6 crystals of space group P31m that contain nitrogen listed. Their band gaps were calculated with LDA, run in GPAW. Relaxation was done separately, with PBE. Not computed: mean atomic mass. It is fixed by the formula.

| crystal | mean atomic mass (u) | band gap (eV) |
|---|---|---|
| AlIn5N6 | 57.09 | 0.167 |
| Al6As3P2N | 38.55 | 0.609 |
| AlGa5N6 | 38.30 | 2.211 |
| Ga6AsN5 | 46.94 | 0.858 |
| Ga6As3P2N | 59.92 | 0.000 |
| In6As3P2N | 82.47 | 0.000 |

Al6As3P2N and AlGa5N6 have nearly the same mean atomic mass (38.55 u and 38.30 u). Their band gaps differ clearly: 0.609 eV and 2.211 eV. Most crystals here follow one pattern. The higher the mean atomic mass, the smaller the band gap. A few break it. Compare Ga6AsN5 and Al6As3P2N. Ga6AsN5 has the higher mean atomic mass, 46.94 u against 38.55 u. But its band gap is larger, 0.858 eV against 0.609 eV. Of these crystals, 3 contain phosphorus. Their band gaps average 0.203 eV, against 1.079 eV for the others. Expect the LDA band gaps to be smaller than measured ones, as they usually are.